Crystals that contain magnesium, with calculated band gaps

Calculated data: band gaps of 13 crystals that contain magnesium. Method: r2SCAN. Program: GPAW. The column for mean atomic mass is not computed. It is taken from the chemical formula.

| crystal | structure | band gap (eV) | mean atomic mass (u) |
|---|---|---|---|
| BaMg2 | P6_3/mmc | 0.0 | 62 |
| MgZn2CdTe4 | Pmm2 | 1.7 | 97 |
| BaMgC2O6 | R-3m | 4.7 | 28 |
| Mg10InTl | C2 | 0.0 | 47 |
| MgAg2HgAs2S6 | P1 | 1.8 | 65 |
| MgSc4ZnS8 | F-43m | 1.4 | 38 |
| LaMgAlO4 | I4mm | 3.2 | 36 |
| Mg4ZnCdTe6 | Cm | 2.4 | 87 |
| MgCd2O3 | P3m1 | 0.3 | 50 |
| MgCu2 | P6/mmm | 0.0 | 50 |
| MgCd2S3 | P6_3mc | 2.1 | 58 |
| Mg2Ni | P6_222 | 0.0 | 36 |
| Mg3ZnS4 | C2/m | 2.3 | 33 |

No clear trend connects band gap with mean atomic mass for these crystals. The 3 crystals that contain oxygen have a mean band gap of 2.7 eV. The others have a mean band gap of 1.2 eV.